Calculated values of basal-plane thermal expansion coefficient at 300 K, elastic constant C13 and longitudinal speed of sound are given for 10 crystals of three elements. The calculations used PET-OMAD-S in UPET 0.3.1.

```
crystal   structure  basal-plane thermal expansion coefficient at 300 K (×10⁻⁶/K)  C13 (GPa)  longitudinal speed of sound (km/s)
B2AsN         P-4m2                                                          8.19      151.7                                 8.7
TiNbC2       P4/mmm                                                          7.54      106.2                                 8.5
Sc2InN3      I4/mmm                                                          9.38      120.3                                 7.8
AlCuO2         R-3m                                                         10.58       93.3                                 7.4
TaNbC2         R-3m                                                          7.93      220.2                                 6.5
ZnBeS2        P-4m2                                                          5.96       64.7                                 6.5
AlGa3P4         R3m                                                          3.99       40.9                                 6.1
KNbS2      P6_3/mmc                                                         14.59       37.1                                 5.6
K4BeP2         R-3m                                                         38.77        7.2                                 3.9
MgZn2Te3       P3m1                                                         10.84       26.8                                 3.7
```

The longitudinal speed of sound of B2AsN is the highest in the table, at 8.7 km/s, and that of MgZn2Te3 the lowest, at 3.7 km/s. As a tendency, a higher elastic constant C13 goes with a higher longitudinal speed of sound. TaNbC2 and TiNbC2 run against this: TaNbC2 has the higher elastic constant C13 (220.2 GPa against 106.2 GPa), yet its longitudinal speed of sound is lower, 6.5 km/s against 8.5 km/s.